# Calculated maximum atomic spin moment and volume per atom for crystals of four elements

The table lists the maximum atomic spin moment and volume per atom of 13 crystals of four elements, calculated with PBE in VASP 6.6.1. The mean atomic mass needs no calculation, since it follows from each formula.

| crystal | structure | max. spin moment of an atom (μB) | volume per atom (Å³) | mean atomic mass (u) |
|---|---|---|---|---|
| CoNiGe6As6 | P2_1 | 0.0 | 19.39 | 71.64 |
| Y2CoPdSi2 | Pmmn | 0.0 | 17.88 | 66.56 |
| LuSc2CoSi3 | C2/m | 0.0 | 17.31 | 58.30 |
| La2CuRuSb4 | P-4m2 | 0.2 | 25.49 | 116.18 |
| La2TiBiO6 | P4/mmm | 0.2 | 15.10 | 63.07 |
| Co3Ru3WMo | P3m1 | 0.3 | 13.05 | 94.97 |
| Rb4Ni6AuSn2 | R-3m | 0.5 | 25.42 | 86.80 |
| V2MnGeP | P6_3/mmc | 0.7 | 13.62 | 52.09 |
| V6Mn2Co4C | Fd-3m | 1.0 | 11.58 | 51.02 |
| Nb7Mn6B2C6 | P6/m | 1.1 | 11.51 | 51.13 |
| V2MnSnC | P4/mmm | 2.6 | 13.21 | 57.51 |
| Mn2CuAuAs2 | P-4m2 | 3.4 | 16.29 | 86.71 |
| MnSbSe2I | C2/m | 4.3 | 27.99 | 92.31 |

Across these crystals, the volume per atom varies without a clear dependence on the maximum atomic spin moment.

Volumes from PBE tend to be slightly larger than measured ones, which makes the densities slightly too low.